The table below lists the defect formation energy and density of states near the Fermi level of 6 hydrogen interstitials in crystals that contain magnesium, calculated with PBE in VASP.

| crystal | crystal structure | defect | defect formation energy (eV) | DOS within 0.4 eV of the Fermi level (states/eV per atom) |
|---|---|---|---|---|
| MgRuN2 | R3m | H interstitial, cell of 29 atoms | -0.457 | 0.5 |
| LiMg | Amm2 | H interstitial, −1.5% biaxial strain in the (10-10) plane, cell of 33 atoms | -0.332 | 0.4 |
| Mg | hcp | H interstitial, cell of 37 atoms | 0.112 | 0.4 |
| MgHg2 | I4/mmm | H interstitial, cell of 28 atoms | 0.805 | 0.3 |
| MgZn2 | cubic Laves | H interstitial, cell of 25 atoms | 0.775 | 0.3 |
| Sr3Mg3N4 | P2/m | H interstitial, cell of 31 atoms | -0.496 | 0.1 |

Comparing the density of states near the Fermi level with the defect formation energy across the table, no consistent relation emerges. Of the crystals listed, the H interstitial in MgRuN2 has the highest density of states near the Fermi level, at 0.5 states/eV per atom, while the H interstitial in Sr3Mg3N4 has the lowest, at 0.1 states/eV per atom.